Calculated mean nearest-neighbour distance and density for 11 crystals that contain vanadium (PBEsol, Quantum ESPRESSO). Mean atomic mass comes straight from the formula, not from the calculations.

| crystal | structure | mean nearest-neighbour distance (Å) | density (g/cm³) | mean atomic mass (u) |
|---|---|---|---|---|
| ZrTiV2Si8 | C222 | 2.5065 | 4.697 | 38.8 |
| Ti2VB6 | R-3m | 1.9292 | 4.803 | 23.5 |
| ZrVSi2 | Pmc2_1 | 2.4866 | 5.410 | 49.6 |
| Sr2VCoO6 | P4/mmm | 2.0248 | 5.796 | 38.1 |
| V2H | I4_1/amd | 1.7800 | 6.127 | 34.3 |
| Ti2VWSi4 | Pmmm | 2.5037 | 6.644 | 55.4 |
| TaVSe2O2 | Cmmm | 2.1631 | 7.638 | 70.3 |
| Nb5VN6 | P-6 | 2.0603 | 7.639 | 50.0 |
| Nb2VN3 | Immm | 2.1148 | 7.774 | 46.5 |
| Ti2Ta4NbVB8 | C2/m | 2.2309 | 9.530 | 65.6 |
| Ta2NbVC3 | R3m | 2.1400 | 11.120 | 77.4 |

On the whole, crystals with a higher density also have a higher mean atomic mass, though not without exception. Against the trend, Nb2VN3 has a mean atomic mass of 46.5 u, lower than the 55.4 u of Ti2VWSi4, even though its density of 7.774 g/cm³ is higher than the 6.644 g/cm³ of Ti2VWSi4. Density is mean atomic mass over volume per atom. The atoms of Ti2VWSi4 are heavier than those of Nb2VN3, but they occupy 13.834 Å³ each against 9.925 Å³, and that is why Ti2VWSi4 comes out less dense. For TaVSe2O2 and Nb2VN3 the density is almost equal (7.638 g/cm³, 7.774 g/cm³), while the mean atomic mass is 70.3 u for the first and 46.5 u for the second.